Listed here are the elastic constant C33, Poisson's ratio and Debye temperature of 10 crystals that contain antimony. Each value was computed with vdW-DF-cx in SIESTA.

| crystal | structure | C33 (GPa) | Poisson's ratio | elastic Debye temperature (K) |
|---|---|---|---|---|
| AlHgSbSe | R3m | 96.33 | 0.3258 | 198.9 |
| AlCdSbSe | R3m | 94.62 | 0.3195 | 225.9 |
| GaTlSb2 | P-4m2 | 55.87 | 0.3054 | 169.8 |
| In2SbP | P-4m2 | 71.42 | 0.3004 | 224.6 |
| AlTlSb2 | P-4m2 | 58.33 | 0.2969 | 188.9 |
| CsCdSb | P4/nmm | 32.81 | 0.2777 | 141.3 |
| RbCdSb | P4/nmm | 35.13 | 0.2741 | 163.7 |
| Al2SbAs | P-4m2 | 88.59 | 0.2679 | 319.6 |
| AlGa2Sb3 | I-4m2 | 77.72 | 0.2602 | 259.3 |
| Li2TaSbO6 | R3 | 263.60 | 0.2053 | 582.5 |

Where the Debye temperature is higher, the elastic constant C33 is mostly higher as well. One exception is AlGa2Sb3 against AlHgSbSe. AlGa2Sb3 has the higher Debye temperature (259.3 K against 198.9 K), but its elastic constant C33 is lower: 77.72 GPa against 96.33 GPa. Li2TaSbO6 has the highest Debye temperature in the table, 582.5 K. CsCdSb has the lowest Debye temperature, 141.3 K.